## Computed elastic constant C12 and density of crystals that contain aluminium

For 6 crystals that contain aluminium, the elastic constant C12 and density were computed at the PBE level with CP2K. The values are given in the table.

```
crystal,C12 (GPa),density (g/cm³)
Al2SbAs (R3m),33.0,3.9
Al4AsPS3 (P-6m2),70.4,2.9
Al2Cu (I4/mmm),79.9,4.4
LaAlO3 (R-3c),110.9,6.3
GaAlN2 (P3m1),117.0,4.6
NbAlC2 (P4/mmm),153.3,5.7
```

The elastic constant C12 tended to rise with the density. The tendency did not hold for Al2SbAs compared with Al4AsPS3: with a higher density (3.9 g/cm³ against 2.9 g/cm³), Al2SbAs had a lower elastic constant C12, 33.0 GPa against 70.4 GPa. Of the crystals listed, LaAlO3 had the highest density (6.3 g/cm³) and Al4AsPS3 the lowest (2.9 g/cm³).